## Degree of spin polarisation near the Fermi level, density of states near the Fermi level and net spin moment per atom, crystals that contain aluminium

Degree of spin polarisation near the Fermi level, density of states near the Fermi level and net spin moment per atom were calculated for 7 crystals that contain aluminium with optB88-vdW in SIESTA 5.4.2 and are collected below. Structures relaxed beforehand with PBE. Note on mean atomic mass: derived from the formula only. Not all of these crystals are necessarily makeable. This type of calculation does not decide that, and some exist only on paper.

```
crystal	structure	degree of spin polarisation (%)	mean atomic mass (u)	DOS within 0.2 eV of the Fermi level (states/eV per atom)	net moment per atom (μB)
AlCoRuGe	P4mm	3.10	65	0.41	0.083
Sc2Al3Fe	R-3m	19.01	38	0.91	0.237
AlCdCoRu	P4mm	44.11	75	1.06	0.270
Lu2Al3Fe	R-3m	23.26	81	0.80	0.316
Y2Al3Fe	R-3m	25.92	52	0.86	0.337
La2Al3Fe	R-3m	27.54	69	0.87	0.370
MnCrAlSb	P2_1	8.01	64	0.79	0.802
```

Of all entries, AlCdCoRu has the highest density of states near the Fermi level and AlCoRuGe the lowest (1.06 states/eV per atom and 0.41 states/eV per atom). Where the degree of spin polarisation near the Fermi level is higher, the density of states near the Fermi level is mostly higher too. Exception: Y2Al3Fe has the higher degree of spin polarisation near the Fermi level (25.92 % vs 19.01 % for Sc2Al3Fe), but its density of states near the Fermi level is lower (0.86 states/eV per atom vs 0.91 states/eV per atom).